This table holds maximum shift of a host atom, outward shift of the neighbours and density of states near the Fermi level for 8 point defects in crystals that contain arsenic. The values come from PBE calculations run in the unnamed plane-wave code.

```
crystal	crystal structure	defect	max. shift of a host atom (Å)	mean outward shift of neighbours (Å)	DOS within 0.4 eV of the Fermi level (states/eV per atom)
Al2Ga2AsPN2	P2	Ga-on-P antisite, cell of 32 atoms	0.46	0.16	0.1
CoAs	Pnma	As vacancy, cell of 31 atoms	0.15	0.10	0.6
Nb2AsP	Imm2	P-on-As antisite, +2% biaxial strain in the (001) plane, cell of 36 atoms	0.05	-0.05	0.3
Mg2Sn2As3	R3m	Mg-on-Sn antisite (6-fold site), cell of 28 atoms	0.18	-0.05	0.3
WAs2	C2/m	W vacancy, cell of 35 atoms	0.18	-0.04	0.4
LaOs4As12	Im-3	Os-on-As antisite, cell of 34 atoms	0.16	-0.11	0.2
GaB6As	C2	B vacancy (site 11 of 12), cell of 31 atoms	1.07	-0.18	0.1
Hg2AsI	R3m	I vacancy, cell of 27 atoms	0.48	0.45	0.2
```

In this table, the outward shift of the neighbours and the density of states near the Fermi level are not related in any clear way. The I vacancy in Hg2AsI tops the table in outward shift of the neighbours with 0.45 Å, while the B vacancy in GaB6As comes last with -0.18 Å.